# Band gaps of crystals of space group Cm that contain sulfur

This table covers 12 crystals of space group Cm that contain sulfur. The columns give band gaps, calculated with HSE06@PBE using GPAW. Before these calculations, the structures had been relaxed with PBE+D3(BJ). No calculation was needed for the mean atomic mass. The formula gives it.

| crystal | band gap (eV) | mean atomic mass (u) |
|---|---|---|
| Sn4SeS7 | 1.8 | 64.9 |
| In6Te2Se3S | 0.9 | 101.1 |
| ZrHf2Se4S2 | 1.2 | 92.0 |
| W3SeS5 | 1.3 | 87.9 |
| Zr2HfSe5S | 1.0 | 87.5 |
| Mo3Se5S | 1.2 | 79.4 |
| Ga7InSe4S4 | 1.8 | 65.4 |
| As2Se2S | 1.2 | 68.0 |
| Al2SeS | 2.0 | 41.2 |
| W2MoSe3S3 | 1.3 | 88.5 |
| Mo4Se5S3 | 1.1 | 72.9 |
| Sn3SeS5 | 1.7 | 66.2 |

As a tendency, a larger band gap goes with a lower mean atomic mass. One exception involves W2MoSe3S3 and Mo4Se5S3. Of the two, W2MoSe3S3 has the larger band gap, 1.3 eV to 1.1 eV. Its mean atomic mass, at 88.5 u, is higher than the 72.9 u of Mo4Se5S3. For the band gap, In6Te2Se3S marks the low end of the table and Al2SeS the high end.

Calculations of this kind do not show whether all of these crystals can be made. Some exist only on paper.